Below are electron affinity and band gap of 14 films that contain hydrogen, calculated with r2SCAN using the unnamed plane-wave code.

| crystal | crystal structure | film | electron affinity (eV) | band gap (eV) |
|---|---|---|---|---|
| SrCdSnH2(11-20) | P3m1 | 11.9 Å | 3.8 | 0.5 |
| Si3SnH(100) | – | 13 Å, H-capped, H at the surface | 3.7 | 1.1 |
| CaPbH4(100) | Pmn2_1 | 7.2 Å | 3.0 | 1.7 |
| LaHS(100) | P4/nmm | 12.2 Å | 2.9 | 1.1 |
| Cs2PtH3F3(110) | Fmm2 | 6.2 Å | 2.5 | 3.2 |
| RbGaSbH(11-20) | P3m1 | 10.9 Å | 2.5 | 1.7 |
| LaH3(110) | Fm-3m | 11.7 Å | 1.6 | 1.2 |
| Li2HIO(001) | Pnma | 9.7 Å | 1.6 | 4.4 |
| Sr10H2N5F3(001) | – | 13 Å, H at the surface | 1.1 | 1.5 |
| KAlHF3(100) | – | 7 Å, H at the surface | 1.0 | 6.4 |
| LiH(110) | rock salt | 11.4 Å | 0.9 | 3.7 |
| NaH(110) | rock salt | 11.9 Å | 0.9 | 3.4 |
| Rb3B3H8F4(001) | – | 10 Å, F at the surface | 0.6 | 6.0 |
| BaH2(010) | Pnma | 6.2 Å | 0.6 | 3.3 |

The electron affinity and the band gap tend to move in opposite directions: larger electron affinity, smaller band gap. One exception is KAlHF3(100). Its electron affinity is larger than that of BaH2(010) (1.0 eV vs 0.6 eV), but its band gap is larger (6.4 eV vs 3.3 eV). At 6.4 eV, the band gap of KAlHF3(100) is the largest here. The band gap of SrCdSnH2(11-20), 0.5 eV, is the smallest. The band gap averages 4.3 eV over the 4 crystals that contain fluorine and 2.2 eV over the rest.